Below are MACE-MPA-0 values of formation energy and bulk modulus for 12 crystals of space group P-3m1, all calculated with MACE 0.3.16.

| crystal | formation energy (eV/atom) | bulk modulus (GPa) |
|---|---|---|
| Ti2CrN3 | -1.345 | 243 |
| NbAlTe2 | -0.120 | 31 |
| InAu2BiO4 | -0.948 | 92 |
| CdCu2SiO4 | -1.035 | 114 |
| Zr2AlRu3 | -0.687 | 199 |
| Al3RhIr2 | -1.008 | 240 |
| EuCd2SbAs | -0.562 | 45 |
| NbMnP2 | -0.748 | 148 |
| Zn5Cd2Ni5 | -0.019 | 99 |
| Ni4Bi3Sb | -0.092 | 92 |
| Ti4GaSn | -0.367 | 134 |
| Sc5AlN6 | -1.813 | 206 |

Across the table, a higher bulk modulus generally occurs with a lower formation energy. The trend does not hold for Ti4GaSn and InAu2BiO4, among others: Ti4GaSn has the higher bulk modulus of the two (134 GPa against 92 GPa) but a higher formation energy (-0.367 eV/atom against -0.948 eV/atom). The comparison of Zr2AlRu3 with CdCu2SiO4 also runs against the tendency. Zr2AlRu3 has a higher bulk modulus, 199 GPa compared with 114 GPa, while its formation energy, -0.687 eV/atom, is higher than that of CdCu2SiO4, -1.035 eV/atom. Grouping the crystals by whether they contain cadmium gives a mean bulk modulus of 86 GPa for the 3 that do and 154 GPa for the others. The highest bulk modulus in the table belongs to Ti2CrN3 (243 GPa), the lowest bulk modulus to NbAlTe2 (31 GPa).